### Calculated density of states near the Fermi level and change in volume per atom for indium-doped crystals that contain selenium

Each row of the table is one of 9 indium-doped crystals that contain selenium, and the columns give the density of states near the Fermi level and change in volume per atom. All values come from calculations with PBE+D3(BJ), run in VASP 6.6.1.

```
crystal,crystal structure,defect,DOS within 0.4 eV of the Fermi level (states/eV per atom),change in volume (%)
TiMoSe4,P-6m2,"In-doped, cell of 24 atoms",0.6,3.751
TaMoSe2S2,P-6m2,"In-doped, cell of 24 atoms",0.6,3.910
PtSe2,CdI2 type,"In-doped, +2.4% biaxial strain in the (0001) plane, cell of 27 atoms",0.3,2.633
ZrPtSe4,P-3m1,"In-doped, cell of 24 atoms",0.3,2.932
TiMoSeS3,P3m1,"In-doped, cell of 24 atoms",0.3,2.482
NbWSe2S2,P3m1,"In-doped, cell of 24 atoms",0.3,2.185
TiSnSe2S2,P3m1,"In-doped, cell of 24 atoms",0.3,-2.153
TaWSe2S2,P-6m2,"In-doped, cell of 24 atoms",0.3,2.366
PtSnSe4,P-3m1,"In-doped, cell of 24 atoms",0.2,-1.665
```

The largest change in volume per atom in the table belongs to In-doped TaMoSe2S2, at 3.910 %. The smallest belongs to In-doped TiSnSe2S2, at -2.153 %. There is a tendency, with some exceptions, for the change in volume per atom to be larger in crystals where the density of states near the Fermi level is higher. In-doped TiSnSe2S2 and In-doped PtSnSe4 go against this tendency. The density of states near the Fermi level of In-doped TiSnSe2S2 (0.3 states/eV per atom) is higher than that of In-doped PtSnSe4 (0.2 states/eV per atom), yet its change in volume per atom (-2.153 %) is smaller than the change in volume per atom of In-doped PtSnSe4 (-1.665 %). Averaged over the 3 crystals that contain molybdenum, the change in volume per atom is 3.381 %. For the remaining crystals the mean is 1.050 %.